# Data brief: defect formation energy and density of states near the Fermi level of point defects in crystals that contain tantalum

This brief records the defect formation energy and density of states near the Fermi level calculated for 11 point defects in crystals that contain tantalum. All values came from PBE+D3(BJ) calculations run in VASP.

```
crystal     crystal structure                                              defect  defect formation energy (eV)  DOS within 0.4 eV of the Fermi level (states/eV per atom)
Ta2ReWS8                 Pmm2  S vacancy (next to 2 Ta and 1 W), cell of 23 atoms                          3.26                                                      0.189
TaW3SeS7                 P3m1     S-on-W antisite (site 1 of 3), cell of 36 atoms                          5.38                                                      0.266
TaWMo2Se8               P-6m2                    H interstitial, cell of 37 atoms                          0.84                                                      0.301
TaSn3Se8                 P2/m                   Sn interstitial, cell of 25 atoms                          0.41                                                      0.310
TaMo3Se2S6               P3m1          Mo vacancy (site 3 of 3), cell of 35 atoms                          6.76                                                      0.394
Ta2Mo2SeS7               P3m1          Mo vacancy (site 2 of 2), cell of 35 atoms                          6.21                                                      0.395
TaS2                 P6_3/mmc                    N interstitial, cell of 25 atoms                          1.40                                                      0.424
Ta2Se3S                  P3m1    S-on-Se antisite (site 3 of 3), cell of 24 atoms                         −0.55                                                      0.481
TaSeS                  P6_3mc                    H interstitial, cell of 25 atoms                          0.43                                                      0.525
TiTaSe4                 P-6m2                 Ti-on-Ta antisite, cell of 24 atoms                         −0.49                                                      0.572
Ta3NbS8                  Pmm2          Ta vacancy (site 1 of 3), cell of 23 atoms                          5.85                                                      0.590
```

No clear relation between the density of states near the Fermi level and the defect formation energy appeared in this table. The density of states near the Fermi level was highest for the Ta vacancy in Ta3NbS8, with 0.590 states/eV per atom, and lowest for the S vacancy in Ta2ReWS8, with 0.189 states/eV per atom. Defect energies were given for neutral defects, with atoms exchanged against the pure elements.